# Computed mean nearest-neighbour distance and formation energy for crystals of space group P4/mmm

Calculations with PBE, run in VASP 6.6.1, supply the mean nearest-neighbour distance and formation energy of the 13 crystals of space group P4/mmm in the table.

```
crystal,mean nearest-neighbour distance (Å),formation energy (eV/atom)
TiTaAl2,2.8294,-0.323
LiBiS2,2.7247,-0.667
TiAg3,2.8773,0.044
Ta2W,2.8106,-0.060
Ta2CuW,2.7598,0.045
KScTi2O6,2.0745,-2.801
Ti2AlAgO6,2.0423,-1.973
BaAl2PbO6,2.0736,-2.158
NaSc2AgTe2Se2,2.8654,-0.969
Sr2NbBiO6,2.2442,-2.278
SnPb3TeS3,3.0103,-0.436
Rb2ScTa2O8,2.2670,-2.323
CsLaHf2O6,2.2407,-3.228
```

Ta2CuW has the highest formation energy in the table, 0.045 eV/atom, and CsLaHf2O6 the lowest, −3.228 eV/atom. On the whole, the mean nearest-neighbour distance grows with the formation energy: where the formation energy is higher, the mean nearest-neighbour distance is mostly larger too. Ta2CuW and SnPb3TeS3 run against this trend: Ta2CuW has the higher formation energy (0.045 eV/atom against −0.436 eV/atom), yet its mean nearest-neighbour distance is smaller, 2.7598 Å against 3.0103 Å. The comparison of Ti2AlAgO6 with Rb2ScTa2O8 gives a further counterexample. Here Ti2AlAgO6 has the higher formation energy (−1.973 eV/atom against −2.323 eV/atom), and its mean nearest-neighbour distance nonetheless is smaller (2.0423 Å against 2.2670 Å). A mean formation energy of −2.460 eV/atom characterizes the 6 crystals that contain oxygen, while the remaining crystals average −0.338 eV/atom.